## Calculated density, band gap and volume per atom for crystals of space group P3_121

For 7 crystals of space group P3_121 we calculated the density, band gap and volume per atom with r2SCAN+rVV10 in VASP, and the results are gathered in the table below. Note on the columns: the mean atomic mass follows from the formula alone and does not depend on the calculations.

```
crystal  density (g/cm³)  mean atomic mass (u)  band gap (eV)  volume per atom (Å³)
HgTe               8.746                   164            0.7                 31.15
CdTe               6.439                   120            0.6                 30.95
Te                 6.160                   128            0.3                 34.39
B2Se3              4.020                    52            1.9                 21.36
B2O3               2.613                    14            7.4                  8.85
B2S3               2.209                    24            2.4                 17.71
S                  2.156                    32            2.2                 24.69
```

Crystals with a larger band gap mostly have a smaller volume per atom, although the trend is not strict. One exception to this is HgTe, which has a larger band gap than CdTe (0.7 eV against 0.6 eV), yet its volume per atom of 31.15 Å³ is larger than the 30.95 Å³ of CdTe. Looking at the band gap, the values span from 0.3 eV for Te to 7.4 eV for B2O3.